## Minimum direct gap, ionisation energy and electron affinity of films with (11-20) faces

This table covers 7 films with (11-20) faces. Its columns give the minimum direct gap, ionisation energy and electron affinity, computed with PBEsol using SIESTA 5.4.2. Before these calculations, the crystal structures had been relaxed. The method for that was PBE.

```
crystal             crystal structure             film  minimum direct gap (eV)  ionisation energy (eV)  electron affinity (eV)
CsKPtBr3Cl3(11-20)                R3m           11.2 Å                      1.5                    6.49                   4.993
In4P3N(11-20)                     R3m            6.1 Å                      0.7                    4.96                   4.393
Ge2Sn(11-20)                     P3m1  6.4 Å, H-capped                      1.1                    4.61                   3.616
Mg4TeSe3(11-20)                   R3m            8.7 Å                      2.4                    5.75                   3.349
MgZnO2(11-20)                     R3m            8.2 Å                      2.1                    5.29                   3.334
CaZn2Sb2(11-20)                 P-3m1            6.7 Å                      0.9                    4.00                   3.182
KBrO3(11-20)                      R3m           15.1 Å                      4.0                    6.38                   2.371
```

The ionisation energy and the minimum direct gap tend to move together. A higher ionisation energy usually comes with a larger minimum direct gap. There can be exceptions. CsKPtBr3Cl3(11-20) and Mg4TeSe3(11-20) break the pattern. The ionisation energy of CsKPtBr3Cl3(11-20) is higher: 6.49 eV against 5.75 eV. But its minimum direct gap is smaller: 1.5 eV against 2.4 eV. KBrO3(11-20) has the largest minimum direct gap here, 4.0 eV. In4P3N(11-20) has the smallest, 0.7 eV.